For 11 crystals of two elements I give here the minimum direct gaps. The values come from my own calculations with PW91, run in SIESTA 5.4.2. Before these calculations I relaxed the crystal structures with a different method, PBE. Unlike the other columns, the mean atomic mass comes from the formula and not from any calculation.

| crystal | minimum direct gap (eV) | mean atomic mass (u) |
|---|---|---|
| SiGe (zinc blende) | 1.478 | 50.4 |
| GeO2 (P3_121) | 3.208 | 34.9 |
| GeSe2 (Fdd2) | 1.529 | 76.9 |
| CdTe (wurtzite) | 0.644 | 120.0 |
| AlP (zinc blende) | 3.286 | 29.0 |
| SiO2 (Pna2_1) | 6.018 | 20.0 |
| Sc2Se3 (Pnma) | 0.262 | 65.4 |
| Ta3N5 (Cmcm) | 1.413 | 76.6 |
| Si5Ge (P3m1) | 1.343 | 35.5 |
| SiO2 (rutile) | 4.767 | 20.0 |
| Si5Ge (P2/m) | 0.698 | 35.5 |

Where one crystal has a higher mean atomic mass than another, its minimum direct gap is usually smaller. GeSe2 has a higher mean atomic mass than Si5Ge (P2/m) (76.9 u against 35.5 u), yet its minimum direct gap is larger: 1.529 eV against 0.698 eV.